Results for crystals that contain cadmium: band gaps

The following table holds calculated band gaps for 18 crystals that contain cadmium. The calculations used r2SCAN and were run in VASP. The crystal structures had been relaxed beforehand with PBEsol. The mean atomic mass requires no calculation of the crystal. It follows from the formula alone. Calculations of this kind do not show whether all of these crystals can be made, and some of them exist only on paper.

```
crystal     structure  band gap (eV)  mean atomic mass (u)
CdPt7           Fm-3m           0.00                 184.7
Ga2Cd4AgIr        R3m           0.00                 111.1
CdHg2SnTe4     P4/mmm           0.00                 142.8
K4CdAs2          R-3m           1.02                  59.8
RbYCdN2          P222           0.60                  63.0
MgGa4CdO8       F-43m           2.92                  38.8
EuCd2SbP         P3m1           0.00                 105.9
SrCdF4         P4/mmm           4.78                  46.0
ZnCd2SeS2        P3m1           1.66                  72.2
BeCdSeS           R3m           1.64                  58.1
SmCd        CsCl type           0.00                 131.4
Cd4HgSe2S3        R3m           0.57                  90.4
Al4Cd            R-3m           0.00                  44.1
CdP2           I4_122           1.12                  58.1
CdAs             Pbca           0.48                  93.7
CdSnPbSe3        I4mm           0.00                 112.5
Cd3Se2S          Imm2           1.19                  87.9
SrCdFeBi       I4/mmm           0.00                 116.2
```

In most cases, where the mean atomic mass is higher, the band gap is smaller. Cd3Se2S and Al4Cd depart from this pattern. The mean atomic mass is higher for Cd3Se2S (87.9 u) than for Al4Cd (44.1 u), yet the band gap of Cd3Se2S, at 1.19 eV, is larger than the 0.00 eV found for Al4Cd.